This section reports calculated elastic constant C11, Poisson's ratio and mean nearest-neighbour distance for 15 crystals that contain carbon. All values were obtained with MACE-MPA-0 as implemented in MACE.

| crystal | structure | C11 (GPa) | Poisson's ratio | mean nearest-neighbour distance (Å) |
|---|---|---|---|---|
| Si6GeSn2C7 | P3m1 | 262.71 | 0.302 | 1.9795 |
| Si5SnPbC5 | P3m1 | 257.78 | 0.319 | 1.9982 |
| Ti4Al3C6 | P6_3/mmc | 435.54 | 0.245 | 2.0705 |
| HfTi2CN2 | I4mm | 525.06 | 0.235 | 2.1000 |
| HfV5CN5 | P3m1 | 405.12 | 0.317 | 2.1124 |
| Ti2V2WC5 | R-3m | 576.33 | 0.259 | 2.1207 |
| Si4Ge2PbC3 | P3m1 | 201.41 | 0.315 | 2.1464 |
| Nb2V2MoC5 | R-3m | 537.77 | 0.281 | 2.1536 |
| Hf2TiCN2 | I4mm | 518.42 | 0.241 | 2.1673 |
| ZrHf2TiC2N2 | P4/mmm | 539.59 | 0.219 | 2.1991 |
| Nb2MoCN2 | P-6m2 | 486.15 | 0.353 | 2.2079 |
| Fe6Ge2C | P-62m | 243.50 | 0.316 | 2.2515 |
| MgSnSeC | R3m | 92.19 | 0.360 | 2.2640 |
| HfTaC2 | P4/mmm | 633.76 | 0.216 | 2.2707 |
| Ta3RuC2 | P6_3/mmc | 435.70 | 0.289 | 2.2845 |

Crystals with a higher Poisson's ratio tend to have a lower elastic constant C11, although the relation is not strict. The tendency does not hold for Nb2MoCN2 and Si6GeSn2C7: with 0.353 the Poisson's ratio of Nb2MoCN2 is higher than the 0.302 of Si6GeSn2C7, while the elastic constant C11 of Nb2MoCN2, 486.15 GPa, is higher than that of Si6GeSn2C7, 262.71 GPa. For the 5 crystals that contain titanium, the Poisson's ratio averages 0.240. The corresponding figure for the other crystals is 0.307. At the two ends of the range in Poisson's ratio are HfTaC2, with 0.216, and MgSnSeC, with 0.360.